## Effective hole mass, band gap and mean nearest-neighbour distance of crystals of space group Cm that contain sulfur

Below are effective hole mass, band gap and mean nearest-neighbour distance of 8 crystals of space group Cm that contain sulfur. All values come from rev-vdW-DF2 calculations in VASP.

<table>
<tr><th>crystal</th><th>hole mass (mₑ)</th><th>band gap (eV)</th><th>mean nearest-neighbour distance (Å)</th></tr>
<tr><td>W4SeS7</td><td>0.72</td><td>0.94</td><td>2.43</td></tr>
<tr><td>Bi5SbTe2S7</td><td>0.26</td><td>0.32</td><td>2.80</td></tr>
<tr><td>W3Te5S</td><td>1.34</td><td>0.82</td><td>2.59</td></tr>
<tr><td>AlIn7S8</td><td>0.29</td><td>0.86</td><td>2.49</td></tr>
<tr><td>W2MoSe2S4</td><td>0.80</td><td>0.95</td><td>2.44</td></tr>
<tr><td>W3TeS5</td><td>0.83</td><td>0.81</td><td>2.45</td></tr>
<tr><td>Sn8Se3S5</td><td>0.34</td><td>0.74</td><td>2.68</td></tr>
<tr><td>HfPtSnS6</td><td>0.74</td><td>1.10</td><td>2.47</td></tr>
</table>

A larger band gap generally goes with a smaller mean nearest-neighbour distance in this set. One exception is AlIn7S8 compared with W3TeS5: its band gap is larger (0.86 eV against 0.81 eV), but its mean nearest-neighbour distance is larger (2.49 Å against 2.45 Å).

A further deviation concerns HfPtSnS6 and W4SeS7. Although HfPtSnS6 has the larger band gap (1.10 eV, compared with 0.94 eV for W4SeS7), its mean nearest-neighbour distance is larger, at 2.47 Å compared with 2.43 Å for W4SeS7. The mean nearest-neighbour distance is largest for Bi5SbTe2S7, at 2.80 Å, and smallest for W4SeS7, at 2.43 Å.

Some of these crystals exist only on paper, and calculations of this kind cannot show which of them can be made.